The table lists the density of states near the Fermi level and change in volume per atom of 12 point defects in crystals that contain zirconium, calculated with PBEsol in Quantum ESPRESSO.

```
crystal     crystal structure    defect  DOS within 0.4 eV of the Fermi level (states/eV per atom)  change in volume (%)
Zr3Hf2Pb                P-6m2  8.33% Ti                                                       0.92                  −0.9
Zr2CS                P6_3/mmc    25% Cl                                                       0.30                   0.9
Zr8N5                   P-4m2  12.5% Sn                                                       0.48                   2.0
Zr3HfN4                 P-3m1  16.7% Ti                                                       0.27                  −2.5
Zr2V3Fe                  R-3m  12.5% Sc                                                       1.02                  −0.2
ZrTi3Si4                   Pm  12.5% Al                                                       0.43                   1.6
ZrTi3N4                  Cmmm   12.5% O                                                       0.38                   0.6
Zr5HfN6                  C2/m   16.7% C                                                       0.29                   1.4
Zr2AlN               P6_3/mmc  6.25% Hf                                                       0.37                  −0.4
ZrTiSi2                Pmc2_1  12.5% Nb                                                       0.38                  −1.0
Zr3Hf3N4                   Cm   12.5% O                                                       0.46                   0.1
ZrTi2NbSi4                 Pm    25% Ge                                                       0.44                   1.8
```

No clear link between density of states near the Fermi level and change in volume per atom appears here.